### Calculated bulk modulus and volume per atom of crystals that contain scandium

For 8 crystals that contain scandium, the table gives bulk modulus and volume per atom. The values come from SevenNet-l3i5 calculations that I run in SevenNet.

```
crystal       structure  bulk modulus (GPa)  volume per atom (Å³)
ScZr2Hf2AlN2       P3m1              130.11                16.841
ScFe2RuO6            R3              171.34                11.309
NaScPd6O8          Pm-3              147.29                12.132
ScN            P6_3/mmc              126.39                13.605
ScGaCu2O4         P-6m2              144.10                12.190
ScCu2IN2          I-4m2              126.68                14.568
ScTaO4           P2_1/c              195.30                12.186
YSc4Al2InN8          Pm              152.14                11.482
```

Crystals with a larger volume per atom mostly have a lower bulk modulus, though not without exception. Against this tendency, ScZr2Hf2AlN2 has a larger volume per atom than ScN (16.841 Å³ against 13.605 Å³) and yet a higher bulk modulus (130.11 GPa against 126.39 GPa). Of all the crystals here, ScZr2Hf2AlN2 comes out with the largest volume per atom (16.841 Å³), while ScFe2RuO6 has the smallest (11.309 Å³).